## Distance to the site's neighbours, change in volume per atom and maximum gap near the Fermi level across a set of point defects in crystals that contain oxygen

This section collects the distance to the site's neighbours, change in volume per atom and maximum gap near the Fermi level of 11 point defects in crystals that contain oxygen. Every value was obtained from HSE06 calculations carried out in the unnamed code.

| crystal | crystal structure | defect | mean distance to neighbours (Å) | change in volume (%) | max. gap near the Fermi level (eV) |
|---|---|---|---|---|---|
| Ca3GeO | Pm-3m | S-doped, cell of 40 atoms | 2.5549 | 4.37 | 0.53 |
| Cu2O | Pn-3m | Rh-doped, cell of 24 atoms | 2.0500 | 0.36 | 1.26 |
| TiO2 | P4_2/mnm | Cr-doped, cell of 24 atoms | 1.9132 | -1.22 | 1.96 |
| HfO2 | P2_1/c | Rh-doped, cell of 24 atoms | 2.1423 | -0.85 | 2.01 |
| CdSbO3 | R3 | Al-doped, cell of 40 atoms | 2.0676 | -1.98 | 2.08 |
| SrTiO3 | cubic perovskite | Ce-doped, cell of 40 atoms | 2.1188 | 5.32 | 3.39 |
| ZrO2 | P2_1/c | Ce-doped, cell of 24 atoms | 2.2597 | 2.77 | 4.04 |
| SrCaO4 | C2 | Ba-doped, cell of 54 atoms | 2.6870 | 1.27 | 5.21 |
| RbReO4 | I4_1/a | Tc-doped, cell of 48 atoms | 1.6997 | -0.09 | 5.43 |
| BaWO4 | I4_1/a | Ca-doped, cell of 24 atoms | 2.6258 | -5.44 | 6.22 |
| SiO2 | C2/c | Ge-doped, cell of 24 atoms | 1.7260 | 2.22 | 7.10 |

No clear relation between the change in volume per atom and the distance to the site's neighbours is apparent in this table. The distance to the site's neighbours ranges from 1.6997 Å for Tc-doped RbReO4 to 2.6870 Å for Ba-doped SrCaO4.